Calculations with PBE in GPAW gave the Fermi velocity and density of states near the Fermi level shown here. The set covers 9 crystals that contain silicon. Geometry relaxation was done separately, using PBEsol. The mean atomic mass was not computed in these runs. It is set by the composition.

```
crystal     structure  mean Fermi velocity (×10⁵ m/s)  mean atomic mass (u)  DOS within 0.2 eV of the Fermi level (states/eV per atom)
NiMoSi   half-Heusler                           2.078                  60.9                                                       0.98
VRuSi    half-Heusler                           2.271                  60.0                                                       1.51
NbCrSiC           R3m                           2.682                  46.2                                                       0.87
TaCoSi2          Pmmm                           3.024                  74.0                                                       0.66
HgRu2Si        P4/mmm                           3.169                 107.7                                                       1.07
TiTaSi           P3m1                           3.172                  85.6                                                       0.86
MnCo2Si       Heusler                           5.141                  50.2                                                       0.30
NiSi2        fluorite                           6.606                  38.3                                                       0.29
Pt2Si          I4/mmm                          10.579                 139.4                                                       0.25
```

The density of states near the Fermi level spans from 0.25 states/eV per atom for Pt2Si to 1.51 states/eV per atom for VRuSi. A higher density of states near the Fermi level usually goes with a lower Fermi velocity in this table. Not all pairs follow the trend. HgRu2Si has a higher density of states near the Fermi level than NbCrSiC (1.07 states/eV per atom vs. 0.87 states/eV per atom). Its Fermi velocity is higher, though: 3.169 ×10⁵ m/s vs. 2.682 ×10⁵ m/s.